Table of effective electron mass, volume per atom and density for crystals that contain magnesium

Here is a table of 9 crystals that contain magnesium with their effective electron mass, volume per atom and density, all calculated with r2SCAN in the unnamed code.

| crystal | electron mass (mₑ) | volume per atom (Å³) | density (g/cm³) |
|---|---|---|---|
| Mg2GeSnO6 (C2/m) | 0.291 | 10.0 | 5.58 |
| Mg2Cd2HgTe2Se3 (P1) | 0.139 | 30.5 | 5.25 |
| MgAg2SnSe4 (I-42m) | 0.100 | 27.4 | 5.11 |
| Mg2SnSe3 (P-3m1) | 0.277 | 22.9 | 4.88 |
| MgAg2SiSe4 (I-42m) | 0.166 | 25.2 | 4.81 |
| Mg2Cd2TeSe3 (P3m1) | 0.157 | 29.3 | 4.52 |
| MgZr2O5 (Cmcm) | 1.577 | 13.5 | 4.42 |
| MgCdSn2P4 (I-4) | 0.121 | 25.3 | 4.09 |
| Ca3LiMgB3N6 (R-3m) | 0.411 | 12.0 | 2.65 |

In most cases, a crystal whose volume per atom is larger has an effective electron mass that is smaller. Mg2Cd2HgTe2Se3 and MgAg2SnSe4 are a case where the trend breaks. Although Mg2Cd2HgTe2Se3 has the larger volume per atom, at 30.5 Å³ versus 27.4 Å³, its effective electron mass is larger, at 0.139 mₑ versus 0.100 mₑ. Looking at the effective electron mass, the range runs from 0.100 mₑ for MgAg2SnSe4 up to 1.577 mₑ for MgZr2O5. Splitting the table helps here: the 5 crystals that contain selenium average 0.168 mₑ in effective electron mass, the others 0.600 mₑ.

One caveat: whether all of these crystals can be made is not something this kind of calculation answers, and some exist only on paper.